# A table of lattice parameter a, band gap and formation energy for crystals of space group I-42m that contain antimony

For 6 crystals of space group I-42m that contain antimony, we calculated the lattice parameter a, band gap and formation energy using r2SCAN as implemented in GPAW 26.7.0, and the results are collected here. We list the mean atomic mass for reference. It follows from the formula.

```
crystal      a (Å)  band gap (eV)  formation energy (eV/atom)  mean atomic mass (u)
In2CdGeSb4  6.4620            0.0                       -0.13                 112.7
AlGaBi2Sb4  6.3702            0.0                        0.09                 125.2
AlGaIn2Sb4  6.3300            0.6                       -0.25                 101.7
Al4Sb3As    6.0495            1.4                       -0.35                  68.5
Cu3SbSe4    5.6710            0.0                       -0.23                  78.5
B4Sb3As     5.1262            1.0                        0.22                  60.4
```

Crystals with a higher mean atomic mass tend to have a larger lattice parameter a as well. For AlGaBi2Sb4 and In2CdGeSb4 the pattern is reversed: AlGaBi2Sb4 leads in mean atomic mass (125.2 u against 112.7 u), yet its lattice parameter a is smaller (6.3702 Å against 6.4620 Å). For the 3 crystals that contain aluminium, the lattice parameter a averages 6.2499 Å. The other crystals average 5.7531 Å. The calculations say nothing about whether each of these crystals can be made, and a few are so far only on paper.